### Density, maximum zone-centre phonon frequency without LO shift and longitudinal speed of sound for a set of crystals that contain indium

We calculated density, maximum zone-centre phonon frequency without LO shift and longitudinal speed of sound for 12 crystals that contain indium with PBEsol. The unnamed code was used for all runs. The results are listed below. Not all of these crystals are known to be makeable. The calculations do not settle this, and some exist only on paper.

| crystal | structure | density (g/cm³) | max. phonon at Γ, no LO shift (cm⁻¹) | longitudinal speed of sound (km/s) |
|---|---|---|---|---|
| Al2GaIn2P5 | R3m | 3.787 | 445.68 | 5.87 |
| Ca2In2O5 | C2/c | 5.304 | 741.48 | 5.80 |
| Al2InBiAs2 | P3m1 | 5.363 | 328.34 | 3.75 |
| In2CuSbSe2 | I-4m2 | 5.792 | 199.24 | 3.72 |
| AlIn5As3N3 | P3m1 | 5.894 | 524.32 | 4.58 |
| YSc2In2N5 | Imm2 | 6.434 | 593.72 | 7.24 |
| InAs | rock salt | 6.987 | 122.44 | 3.98 |
| TaNbIn2O8 | P2 | 7.247 | 796.17 | 6.08 |
| InNi4Ge3 | Im-3m | 8.932 | 242.52 | 4.46 |
| InCuAg2 | Pmm2 | 9.939 | 186.38 | 3.85 |
| In3Au | Pmm2 | 9.997 | 130.69 | 2.58 |
| In2Ir | antifluorite | 11.086 | 149.80 | 3.89 |

The longitudinal speed of sound ranges from 2.58 km/s for In3Au to 7.24 km/s for YSc2In2N5. Crystals with a higher longitudinal speed of sound mostly have a higher maximum zone-centre phonon frequency without LO shift as well.

The tendency does not hold for InAs and In2CuSbSe2. Here InAs has the higher longitudinal speed of sound, 3.98 km/s against 3.72 km/s, but a lower maximum zone-centre phonon frequency without LO shift, 122.44 cm⁻¹ against 199.24 cm⁻¹. The longitudinal speed of sound is 5.87 km/s for Al2GaIn2P5 and 5.80 km/s for Ca2In2O5, almost equal. The maximum zone-centre phonon frequency without LO shift, however, is 445.68 cm⁻¹ and 741.48 cm⁻¹.